Crystals that contain phosphorus: minimum direct gap and formation energy

For 10 crystals that contain phosphorus, the minimum direct gap and formation energy were calculated in Quantum ESPRESSO at the PBE+D3(BJ) level and are listed in the table. Unlike the other columns, the mean atomic mass needs no calculation and follows from the formula.

| crystal | structure | minimum direct gap (eV) | formation energy (eV/atom) | mean atomic mass (u) |
|---|---|---|---|---|
| B2PN | C2/m | 1.05 | -0.25 | 16.7 |
| AlB5P6 | P-62m | 0.47 | 0.12 | 22.2 |
| SiP | Cmc2_1 | 1.14 | -0.15 | 29.5 |
| In2B4P3N3 | Amm2 | 0.57 | 0.14 | 34.0 |
| SiGeP2 | Cm | 0.37 | -0.07 | 40.7 |
| Be2PI | R3m | 2.39 | -0.27 | 44.0 |
| GaAsP2 | Cm | 0.62 | -0.03 | 51.6 |
| AlPSe4 | I222 | 1.28 | -0.32 | 62.3 |
| AlSb2AsP2 | Cm | 0.52 | 0.06 | 67.9 |
| SnPbP2 | R3m | 0.72 | 0.12 | 97.0 |

Of all entries, Be2PI reaches the largest minimum direct gap with 2.39 eV, while SiGeP2 stays at 0.37 eV, the smallest value listed. The formation energy mostly runs against the minimum direct gap. A crystal whose minimum direct gap is larger usually has a lower formation energy. Compare SnPbP2 and SiGeP2: the minimum direct gap of SnPbP2 is larger (0.72 eV against 0.37 eV), while its formation energy of 0.12 eV/atom is higher than the -0.07 eV/atom of SiGeP2.